Calculated density and volume per atom of crystals of three elements

For 21 crystals of three elements, the table gives the density and volume per atom as calculated with PBEsol in VASP 6.6.1. The formula gives the mean atomic mass, so no calculation enters it.

| crystal | structure | density (g/cm³) | mean atomic mass (u) | volume per atom (Å³) |
|---|---|---|---|---|
| B3As2N | Imm2 | 5.1 | 32.7 | 10.729 |
| Y2Sc5N7 | R-3m | 4.9 | 35.8 | 12.056 |
| VNi4Si10 | R-3m | 4.7 | 37.8 | 13.314 |
| Al3FeNi2 | P-3m1 | 6.1 | 42.4 | 11.614 |
| Pd2SiO4 | spinel | 6.7 | 43.6 | 10.857 |
| AlIn3O6 | R-3 | 6.6 | 46.7 | 11.710 |
| Ti5Pd3Si8 | Pm | 5.6 | 49.0 | 14.425 |
| Nb2CN | Pmmm | 8.2 | 53.0 | 10.754 |
| Ni2GeP | P-6m2 | 7.2 | 55.2 | 12.811 |
| YAgO2 | R-3m | 5.9 | 57.2 | 16.137 |
| Ge3SnS4 | Pm | 4.7 | 58.1 | 20.711 |
| HfSnO4 | Pmmm | 8.1 | 60.2 | 12.294 |
| NiSbS | P2_13 | 7.0 | 70.8 | 16.744 |
| LaSBr | P4/nmm | 5.6 | 83.6 | 24.915 |
| WSb2Se6 | Aea2 | 6.3 | 100.1 | 26.344 |
| PbBrCl | P4/nmm | 6.3 | 107.5 | 28.528 |
| LaCdPd | P-62m | 8.6 | 119.2 | 23.036 |
| Ni2Pt4Ge3 | Amm2 | 14.4 | 124.0 | 14.280 |
| PdPt3Mo2 | Pmm2 | 16.6 | 147.3 | 14.773 |
| Zn3Pt10Sn3 | Amm2 | 16.6 | 156.4 | 15.665 |
| Pb3Te2Se | Immm | 8.3 | 159.3 | 31.745 |

For volume per atom, the values run between 10.729 Å³ for B3As2N and 31.745 Å³ for Pb3Te2Se. Crystals with a higher mean atomic mass mostly have a larger volume per atom as well. The tendency does not hold for Ni2Pt4Ge3 and Ge3SnS4. With 124.0 u against 58.1 u, Ni2Pt4Ge3 has the higher mean atomic mass, yet its volume per atom (14.280 Å³) is smaller than that of Ge3SnS4 (20.711 Å³).